**Surface energy and mean nearest-neighbour distance across films with (100) faces**

The table lists surface energy and mean nearest-neighbour distance for 10 films with (100) faces, calculated with EAM in LAMMPS 22 Jul 2025.

```
crystal,crystal structure,film,surface energy (J/m²),mean nearest-neighbour distance (Å)
ReW4(100),C2/m,12.9 Å,2.92,2.67
Ta8Pt(100),I4/mmm,4.8 Å,2.44,2.76
TiW3(100),C2/m,13.4 Å,2.19,2.71
Pt3W(100),I4/mmm,7.8 Å,2.17,2.73
CoNiCu(100),I4mm,6.2 Å,2.00,2.47
FeCo(100),Cmmm,8.3 Å,2.00,2.43
PdPt(100),C2/m,18.2 Å,1.88,2.70
CoCu(100),C2/m,8.1 Å,1.71,2.49
AlCu(100),C2/m,10.8 Å,1.61,2.48
MgPb(100),Pmma,13.3 Å,0.42,3.25
```

The highest surface energy in the table belongs to ReW4(100) (2.92 J/m²), the lowest to MgPb(100) (0.42 J/m²). The table gives no clear connection between mean nearest-neighbour distance and surface energy. Averaged over the 3 crystals that contain tungsten, surface energy is 2.43 J/m². Over the remaining crystals it is 1.72 J/m².